The table below lists the mean nearest-neighbour distance, surface energy, ionisation energy and band gap of 12 films that contain sodium. All values were calculated with r2SCAN in VASP 6.6.1.

```
crystal,crystal structure,film,mean nearest-neighbour distance (Å),surface energy (J/m²),ionisation energy (eV),band gap (eV)
NaMoF6(001),Fm-3m,4.2 Å,1.928,0.060,6.02,0.69
NaNO2(110),Imm2,6.1 Å,1.539,0.167,6.07,3.11
NaBrO3(001),P2_13,13.3 Å,1.805,0.235,7.09,4.99
NaInSe2(11-20),R-3m,4.0 Å,2.676,0.257,5.82,2.69
NaCNO(11-20),R3m,8.6 Å,1.487,0.267,6.38,5.11
Na3SbS4(001),I-43m,14.2 Å,2.558,0.275,6.49,2.55
Na3Sb(0001),P6_3/mmc,14.3 Å,3.094,0.299,2.89,1.03
NaMoO3F(010),P2_1/m,3.7 Å,1.866,0.359,8.37,4.17
Na2PdC2(11-20),P-3m1,4.5 Å,1.871,0.466,3.25,1.50
NaS(11-20),P6_3/mmc,11.2 Å,2.462,0.471,4.31,1.59
BaNa2S2(11-20),P-3m1,6.8 Å,2.818,0.601,4.36,2.52
NaLaTe2(10-10),R-3m,7.9 Å,3.091,0.686,5.48,1.90
```

The ionisation energy ranges from 2.89 eV for Na3Sb(0001) to 8.37 eV for NaMoO3F(010). Broadly speaking, the ionisation energy increases with the band gap in this set, so that a larger band gap generally means a higher ionisation energy. Not every crystal fits this picture. For NaS(11-20) the band gap is 1.59 eV, which is larger than the 0.69 eV of NaMoF6(001), but for NaMoF6(001) the ionisation energy is 6.02 eV, and that of NaS(11-20), 4.31 eV, is lower. Another exception is found when NaNO2(110) is compared with Na3SbS4(001). The band gap of NaNO2(110) is larger, at 3.11 eV compared with 2.55 eV for Na3SbS4(001), but its ionisation energy of 6.07 eV is lower than the value of 6.49 eV for Na3SbS4(001). Of the crystals in the table, 4 contain oxygen. Their mean ionisation energy is 6.98 eV, whereas the remaining crystals have a mean of 4.83 eV.